The following values of density of states near the Fermi level and work function were obtained from LDA calculations in VASP for 10 films with (100) faces that contain palladium. All calculations use crystal structures that had previously been relaxed with PBE.

```
crystal       crystal structure                    film  DOS within 0.2 eV of the Fermi level (states/eV per atom)  work function (eV)
PdPb2(100)               I4/mcm                  10.5 Å                                                      0.666                4.17
PdPtSn8(100)               C222                  13.1 Å                                                      0.519                4.43
NiPdGe2(100)             Pmn2_1                   7.1 Å                                                      0.475                4.79
Ag3Pd(100)               I4/mmm                   6.2 Å                                                      0.310                4.82
TaPd3(100)               I4/mmm                   5.9 Å                                                      0.798                4.94
PdPtSi2(100)             Pmn2_1                   7.1 Å                                                      0.392                5.04
Pd2SiGe(100)             Pmn2_1                   3.5 Å                                                      0.281                5.14
PdSe2(100)                 Pbca                  15.8 Å                                                      0.577                5.21
NiPdB(100)               Pmn2_1                   6.1 Å                                                      0.570                5.23
Ni2PdPt(100)                  –  9 Å, Pd at the surface                                                      1.776                5.46
```

The density of states near the Fermi level is highest for Ni2PdPt(100), at 1.776 states/eV per atom, and lowest for Pd2SiGe(100), at 0.281 states/eV per atom. There is no clear tendency linking the density of states near the Fermi level to the work function here. Averaged over the 3 crystals that contain nickel, the density of states near the Fermi level is 0.940 states/eV per atom. For the remaining crystals the mean is 0.506 states/eV per atom.